For 7 point defects in crystals that contain phosphorus, the maximum shift of a host atom, outward shift of the neighbours and defect formation energy listed in the table are results of calculations carried out with MACE at the MACE-MPA-0 level.

| crystal | crystal structure | defect | max. shift of a host atom (Å) | mean outward shift of neighbours (Å) | defect formation energy (eV) |
|---|---|---|---|---|---|
| Al8As5P3 | Cm | Al vacancy (site 1 of 8), cell of 31 atoms | 0.318 | -0.26 | 3.7 |
| Al4SbAs2P | Pm | Al-on-As antisite (site 1 of 2), cell of 32 atoms | 0.124 | 0.07 | 2.5 |
| AlGaSbP | P3m1 | P-on-Ga antisite, cell of 36 atoms | 0.244 | 0.00 | 1.9 |
| GaB4P5 | Cm | Ga-on-P antisite (site 1 of 5), cell of 30 atoms | 0.126 | 0.12 | 1.6 |
| AlGaAsP | Pmm2 | Ga-on-As antisite, cell of 32 atoms | 0.055 | 0.02 | 1.7 |
| Ga5BP6 | P3m1 | Ga-on-P antisite (site 3 of 6), cell of 36 atoms | 0.118 | 0.02 | 1.7 |
| Ga3AsP2 | Imm2 | Ga vacancy (next to 1 As and 3 P), cell of 29 atoms | 0.270 | -0.16 | 2.7 |

The outward shift of the neighbours spans the range from -0.26 Å for the Al vacancy in Al8As5P3 to 0.12 Å for the Ga-on-P antisite in GaB4P5. In most of these crystals a higher defect formation energy is matched by a smaller outward shift of the neighbours, although this holds as a tendency rather than a rule. One departure from the trend concerns the Al-on-As antisite in Al4SbAs2P and the Ga-on-As antisite in AlGaAsP. Although the defect formation energy of the Al-on-As antisite in Al4SbAs2P is higher, at 2.5 eV compared with 1.7 eV, its outward shift of the neighbours is larger, 0.07 Å against 0.02 Å. Those 4 crystals in the table that contain arsenic show a mean outward shift of the neighbours of -0.08 Å, the rest one of 0.05 Å.